The table lists density, formation energy and volume per atom for 11 crystals that contain tellurium, calculated with PET-MAD-S 1.6 in UPET 0.3.1. The mean atomic mass is fixed by the formula and is not a result of the runs.

| crystal | mean atomic mass (u) | density (g/cm³) | formation energy (eV/atom) | volume per atom (Å³) |
|---|---|---|---|---|
| Sn3Te2Se (C2/m) | 115.1 | 6.2 | −0.32 | 30.82 |
| Zn2CdHg3Te6 (P1) | 134.2 | 6.8 | −0.40 | 32.89 |
| ZnHgTeS (P3m1) | 106.4 | 6.5 | −0.45 | 27.23 |
| InTlTe2 (I4/mcm) | 143.6 | 7.0 | −0.51 | 34.07 |
| Cd2TeSe (P-3m1) | 107.8 | 7.0 | −0.52 | 25.48 |
| K2SiPbTe4 (C2/m) | 103.0 | 5.1 | −0.55 | 33.59 |
| MgZn3Te4 (P6_3mc) | 91.4 | 5.1 | −0.70 | 29.76 |
| Cd4TeSe2S (Pmm2) | 95.9 | 5.4 | −0.72 | 29.37 |
| Sc2SnTe2S2 (I-4m2) | 75.4 | 4.7 | −1.15 | 26.38 |
| K2TeBr6 (P4/mnc) | 76.1 | 3.7 | −1.29 | 34.22 |
| Ba3Zr2Te7 (I4/mmm) | 124.0 | 5.5 | −1.50 | 37.74 |

For Cd4TeSe2S and Ba3Zr2Te7, density nearly matches (5.4 g/cm³ vs 5.5 g/cm³), but mean atomic mass does not (95.9 u vs 124.0 u). Mean atomic mass tends to be higher where density is higher.

ZnHgTeS and Ba3Zr2Te7 go against this: ZnHgTeS has the higher density (6.5 g/cm³ against 5.5 g/cm³) but the lower mean atomic mass (106.4 u against 124.0 u). Ba3Zr2Te7 has the heavier atoms but is less dense than ZnHgTeS, because its atoms take up more room (37.74 Å³ per atom against 27.23 Å³).